For 6 crystals of space group P3m1, the density of states at the Fermi level and Fermi velocity given here were computed with PBE, using VASP. Unlike the other columns, the mean atomic mass comes from the formula alone and not from the calculations.

```
crystal  mean atomic mass (u)  DOS at the Fermi level (states/eV per atom)  mean Fermi velocity (×10⁵ m/s)
ZnCuO2                     40                                         0.69                            2.02
MgCuSe2                    61                                         0.61                            3.21
TiTaCN                     64                                         0.43                            2.52
AlCuIr                     94                                         0.40                            5.66
TaWCN                      98                                         0.19                            2.92
LaCuO2                     59                                         0.16                            1.63
```

The Fermi velocity ranges from 1.63 ×10⁵ m/s for LaCuO2 to 5.66 ×10⁵ m/s for AlCuIr. There is a broad tendency for the Fermi velocity to follow the mean atomic mass, so that a higher mean atomic mass mostly comes with a higher Fermi velocity. Not every pair follows it, however. For TiTaCN the mean atomic mass is 64 u and for MgCuSe2 it is 61 u, so TiTaCN has the higher mean atomic mass, but its Fermi velocity of 2.52 ×10⁵ m/s is lower than the 3.21 ×10⁵ m/s found for MgCuSe2.